Here we look at 9 crystals that contain iron. For each one, the elastic constant C12, Poisson's ratio and minimum optical phonon frequency were computed with MACE-MPA-0, using MACE, and the results are collected in the table.

| crystal | structure | C12 (GPa) | Poisson's ratio | min. optical phonon at Γ (cm⁻¹) |
|---|---|---|---|---|
| AlFeMo | I4mm | 159.9 | 0.335 | 145.2 |
| TaFe2 | cubic Laves | 165.4 | 0.359 | 128.9 |
| FePt3 | Cu3Au type | 198.1 | 0.323 | 116.1 |
| FeNi5PdRe | P4/mmm | 175.0 | 0.307 | 108.5 |
| LiFePt2 | P4/mmm | 111.8 | 0.327 | 103.5 |
| Zr2FeCuO6 | R3 | 154.1 | 0.353 | 77.0 |
| Fe2Co2Pd | R3m | 133.9 | 0.350 | 66.3 |
| Fe5CoTe6 | P-3m1 | 9.8 | 0.156 | 49.0 |
| Sr2HfFeO6 | Fm-3m | 77.5 | 0.264 | -123.2 |

In this table, elastic constant C12 and minimum optical phonon frequency tend to move in the same direction, with a higher elastic constant C12 in most cases pairing with a higher minimum optical phonon frequency. The trend breaks for FePt3 and AlFeMo: FePt3 has a higher elastic constant C12 (198.1 GPa, against 159.9 GPa for AlFeMo), but the minimum optical phonon frequency of FePt3 is lower, at 116.1 cm⁻¹ against 145.2 cm⁻¹.

Newcomers are often puzzled by negative phonon frequencies in tables like this one. By convention, a negative entry marks an imaginary frequency, and an imaginary frequency tells us the structure cannot be stable in this form.